# Results for crystals that contain aluminium: c-axis thermal expansion coefficient at 300 K and estimated Vickers hardness

For 9 crystals that contain aluminium we calculated c-axis thermal expansion coefficient at 300 K and estimated Vickers hardness with PET-OMAD-S, using UPET, and collected the results in the table. The column for mean atomic mass is taken from the formula, not from the calculations.

| crystal | c-axis thermal expansion coefficient at 300 K (×10⁻⁶/K) | estimated Vickers hardness (GPa) | mean atomic mass (u) |
|---|---|---|---|
| AlBSbP (P3m1) | 29.76 | 7.37 | 47.63 |
| Al3BAs4 (R3m) | 1.57 | 6.08 | 48.93 |
| Ga3AlAs4 (R3m) | 6.15 | 5.59 | 66.98 |
| AlGa2SbP2 (P3m1) | -1.58 | 5.42 | 58.36 |
| AlAs (wurtzite) | -0.36 | 5.33 | 50.95 |
| Al3Sb2P (P3m1) | 5.31 | 4.44 | 59.24 |
| Al4Sb3As (P3m1) | -5.26 | 4.40 | 68.52 |
| AlGa3Sb4 (R3m) | 5.98 | 4.08 | 90.40 |
| AlInSbAs (P3m1) | 5.62 | 3.77 | 84.62 |

For the estimated Vickers hardness, the two ends of the table are AlInSbAs at 3.77 GPa and AlBSbP at 7.37 GPa. Crystals with a higher mean atomic mass mostly have a lower estimated Vickers hardness. An exception appears with Ga3AlAs4 (mean atomic mass 66.98 u, estimated Vickers hardness 5.59 GPa) and AlAs (mean atomic mass 50.95 u, estimated Vickers hardness 5.33 GPa): the crystal with the higher mean atomic mass, Ga3AlAs4, has the higher estimated Vickers hardness.